# Selected point defects in crystals that contain selenium: calculated maximum shift of a host atom, maximum gap near the Fermi level and defect formation energy

Listed below are 7 point defects in crystals that contain selenium with their maximum shift of a host atom, maximum gap near the Fermi level and defect formation energy. All values were computed with PBE using GPAW.

```
crystal     crystal structure                                             defect  max. shift of a host atom (Å)  max. gap near the Fermi level (eV)  defect formation energy (eV)
Zn2SeS                    R3m                  Zn interstitial, cell of 29 atoms                            0.2                                 0.8                          2.90
Hf3Se2S4                    –  Se vacancy (site 2 of 2), sheet, cell of 26 atoms                            0.3                                 1.3                          3.12
Ge7Te4SeS2                 Cm         Ge vacancy (site 6 of 7), cell of 41 atoms                            0.4                                 0.5                          0.52
Ga2Cu2Se3S                 C2         Se vacancy (site 1 of 2), cell of 31 atoms                            0.6                                 0.5                          2.27
In2CdSe4                P-42m                       In vacancy, cell of 27 atoms                            1.0                                 0.9                          3.28
Pb2SeS                   R-3m                  Pb interstitial, cell of 29 atoms                            1.3                                 0.3                          2.56
Al2CdSe4               spinel                  Cd interstitial, cell of 29 atoms                            1.8                                 0.6                          2.37
```

Extremes of maximum gap near the Fermi level: maximum 1.3 eV (the Se vacancy in Hf3Se2S4), minimum 0.3 eV (the Pb interstitial in Pb2SeS). Crystals with a larger maximum gap near the Fermi level tend to have a higher defect formation energy. A deviation: the Ge vacancy in Ge7Te4SeS2 has maximum gap near the Fermi level 0.5 eV and defect formation energy 0.52 eV, while the Pb interstitial in Pb2SeS has maximum gap near the Fermi level 0.3 eV and defect formation energy 2.56 eV. Although the maximum gap near the Fermi level of the Ge vacancy in Ge7Te4SeS2 is larger, its defect formation energy is lower.

Each defect is neutral, and its energy counts the exchanged atoms against the pure elements.